### Calculated elastic constant C33 and shear modulus for crystals that contain zirconium

Below you'll find elastic constant C33 and shear modulus of 12 crystals that contain zirconium, as calculated with PET-MAD-S 1.6+D3(BJ) in UPET.

| crystal | structure | C33 (GPa) | shear modulus (GPa) |
|---|---|---|---|
| ZrHf2Se3S3 | P3m1 | 32 | 23.3 |
| ZrSn3S8 | P-3m1 | 35 | 22.2 |
| ZrSn4Se2S8 | P3m1 | 38 | 22.5 |
| Zr3TiSe4S4 | P3m1 | 40 | 23.8 |
| ZrPI | P3m1 | 42 | 21.4 |
| Zr4SeS7 | P3m1 | 42 | 25.3 |
| ZrSe2 | CdI2 type | 45 | 23.2 |
| ZrHfTi2S8 | P3m1 | 46 | 26.9 |
| CaZrS3 | R32 | 110 | 27.2 |
| NaLiZrMoO6 | R3 | 180 | 50.9 |
| ZrSiC2 | P6_3mc | 274 | 71.2 |
| Zr3Si3N8 | P-6 | 323 | 37.9 |

The highest elastic constant C33 in the table belongs to Zr3Si3N8 at 323 GPa, and the lowest to ZrHf2Se3S3 at 32 GPa. Mostly, the crystals with a higher elastic constant C33 also show a higher shear modulus. Compare ZrPI with ZrHf2Se3S3: ZrPI has the higher elastic constant C33, 42 GPa against 32 GPa, while its shear modulus of 21.4 GPa is lower than the 23.3 GPa of ZrHf2Se3S3. If you take the 7 crystals that contain sulfur, their elastic constant C33 averages 49 GPa, while the rest come to 173 GPa.